Calculated band gap and electron affinity of films with (0001) faces

Using GPAW, the band gap and electron affinity were calculated at the PBE+D3(BJ) level for 7 films with (0001) faces, and the values are summarised in the following table. The crystal structures used in these calculations had previously been relaxed with PBEsol.

```
crystal           crystal structure                    film  band gap (eV)  electron affinity (eV)
Al2O3(0001)                    R-3c                  13.0 Å           4.92                    1.67
Se2C5O8(0001)                     –  8 Å, Se at the surface           1.51                    3.17
Si15Sb2N18(0001)                  –  7 Å, Sb at the surface           1.53                    3.69
Si3N4(0001)                       –   7 Å, N at the surface           1.95                    3.82
SiO2(0001)                        –   7 Å, O at the surface           3.70                    4.81
Te(0001)                     P3_221                  11.9 Å           0.19                    4.99
GeO2(0001)                   P3_121                   7.6 Å           2.84                    5.19
```

Values of the band gap range from 0.19 eV for Te(0001) to 4.92 eV for Al2O3(0001). No clear relationship between the electron affinity and the band gap is apparent in this table. The 4 crystals that contain oxygen have a mean band gap of 3.24 eV, compared with 1.22 eV for the remainder.